# Computed mean nearest-neighbour distances across crystals of space group P-4m2

For 10 crystals of space group P-4m2 I computed the mean nearest-neighbour distances with PBEsol in Quantum ESPRESSO, and the results are collected in the table below. The mean atomic mass does not depend on the calculations at all, as it is fixed by the formula.

\begin{tabular}{lrr}
\hline
crystal & mean nearest-neighbour distance (Å) & mean atomic mass (u) \\
\hline
La3Sc3In2C2 & 2.5555 & 80.53 \\
SiGe3 & 2.4169 & 61.49 \\
In2SbP & 2.6433 & 95.59 \\
TaSi5Ge6 & 2.4095 & 63.10 \\
Ga4As3P & 2.4195 & 66.83 \\
In2SbAs & 2.7003 & 106.58 \\
ScInCdC2 & 2.3734 & 59.24 \\
Zr8N5 & 2.2166 & 61.53 \\
B2SbP & 2.0640 & 43.59 \\
In2SbN & 2.3665 & 91.35 \\
\hline
\end{tabular}

On the whole, a larger mean nearest-neighbour distance goes along with a higher mean atomic mass in this set. One pair that goes against the trend is SiGe3 and In2SbN. The mean nearest-neighbour distance is 2.4169 Å for SiGe3 and 2.3665 Å for In2SbN, while the mean atomic mass is 61.49 u and 91.35 u, so the mean atomic mass of SiGe3 is lower despite its larger mean nearest-neighbour distance. ScInCdC2 versus Zr8N5 breaks the pattern too. Although ScInCdC2 is the one with the larger mean nearest-neighbour distance (2.3734 Å, where Zr8N5 has 2.2166 Å), its mean atomic mass is lower, with 59.24 u for ScInCdC2 compared with 61.53 u for Zr8N5.